### A look at change in volume per atom and substitution energy in point defects in crystals that contain tin

For 13 point defects in crystals that contain tin, the change in volume per atom and substitution energy listed here come from calculations with PET-OMAD-S, carried out in UPET.

```
crystal,crystal structure,defect,change in volume (%),substitution energy (eV)
Si5Ge5SnC,Pm,"Sb-doped, cell of 24 atoms",3.67,-0.085
Si4GeSn2C5,Cm,"Sb-doped, cell of 36 atoms",2.53,2.737
Si3Ge5Sn2,R3m,"Sb-doped, cell of 30 atoms",1.94,0.539
Cu2ZnSnS4,I-4,"Cd-doped, cell of 32 atoms",1.58,0.486
MgCu4Sn,F-43m,"Pd-doped, cell of 24 atoms",1.41,-0.520
Sn4Pb2Te3Se3,P2/m,"Bi-doped, cell of 24 atoms",0.57,0.376
SiGe4Sn,P3m1,"Sb-doped, cell of 24 atoms",0.55,0.340
SnGeSiC,R3m,"Ga-doped, cell of 28 atoms",0.49,0.687
SnPbTeS,R3m,"Bi-doped, cell of 28 atoms",0.39,0.382
Ge2SnTe2Se,P3m1,"Sb-doped, cell of 24 atoms",0.15,0.924
Si3Ge6Sn,R3m,"Ga-doped, cell of 30 atoms",-0.11,0.016
Ge4SnC,P3m1,"In-doped, cell of 24 atoms",-1.01,0.023
NiCuAgSn,F-43m,"Al-doped, cell of 32 atoms",-1.31,-0.462
```

Comparing the change in volume per atom with the substitution energy reveals no obvious pattern among these crystals. The 3 crystals in the table that contain copper have a mean substitution energy of -0.165 eV, compared with 0.594 eV for the rest. At one end of the range stands Sb-doped Si4GeSn2C5, whose substitution energy of 2.737 eV is the highest here. At the other end is Pd-doped MgCu4Sn, with -0.520 eV. Each defect is neutral, and its energy is given for atoms traded with the pure elements.